## Films that contain carbon: mean nearest-neighbour distance, surface energy and band gap

This table covers mean nearest-neighbour distance, surface energy and band gap for 7 films that contain carbon. The numbers come from calculations. They were run in SIESTA 5.4.2 with WC.

```
crystal         crystal structure    film  mean nearest-neighbour distance (Å)  surface energy (J/m²)  band gap (eV)
CO2(001)                 P4_12_12   4.2 Å                               1.3074                   -0.3          4.910
CdCN2(110)                  I-42d  10.3 Å                               1.4744                    0.3          2.441
ZnSnTeC(11-20)                R3m   5.7 Å                               2.1115                    0.5          0.000
PbCO3(010)                   Pnma   7.7 Å                               1.5343                    0.6          3.330
Si2GeC(11-20)                P3m1   5.1 Å                               2.0076                    0.8          0.000
Si7C(11-20)                  P3m1   7.3 Å                               2.1616                    0.9          0.414
Si3C(11-20)                   R3m   4.9 Å                               1.9977                    1.2          0.000
```

The mean nearest-neighbour distance tends to go against the band gap. Crystals whose band gap is larger mostly have a mean nearest-neighbour distance that is smaller. Not every pair fits. Si7C(11-20) has the larger band gap, 0.414 eV compared with 0.000 eV for Si2GeC(11-20). Its mean nearest-neighbour distance, 2.1616 Å, is larger than the 2.0076 Å of Si2GeC(11-20). The mean band gap is 0.138 eV for the 3 crystals that contain silicon. It is 2.670 eV for the remaining ones.